Each row of the table is one of 10 films with (001) faces. The columns give electron affinity, ionisation energy, surface energy and band gap, calculated with r2SCAN and the program GPAW.

```
crystal,crystal structure,film,electron affinity (eV),ionisation energy (eV),surface energy (J/m²),band gap (eV)
BaO2(001),I4/mmm,10.3 Å,1.808,4.58,0.333,2.770
AlSiP3(001),Pnma,9.1 Å,4.903,5.36,0.740,0.457
MgSe(001),rock salt,13.6 Å,3.036,5.55,0.399,2.511
In2AsP(001),P2_13,3.7 Å,3.580,5.62,0.344,2.040
AgCl(001),rock salt,21.8 Å,4.173,5.65,0.222,1.481
CsI(001),rock salt,7.8 Å,1.056,5.67,0.079,4.611
MgTiO3(001),C2/m,6.4 Å,3.562,7.10,0.644,3.536
SiO2(001),rutile,4.0 Å,4.364,7.25,3.174,2.891
ZrO2(001),P2_1/c,10.3 Å,3.340,7.33,1.556,3.987
NaBF4(001),Cmcm,6.9 Å,0.936,9.69,0.176,8.751
```

Look at the column for the electron affinity. Its largest entry, 4.903 eV, is that of AlSiP3(001). Its smallest entry, 0.936 eV, is that of NaBF4(001). A tendency appears when we sort by the electron affinity. As the electron affinity becomes larger, the band gap mostly becomes smaller. An exception to the trend: MgTiO3(001) has a larger electron affinity than BaO2(001) (3.562 eV against 1.808 eV), but a larger band gap (3.536 eV against 2.770 eV).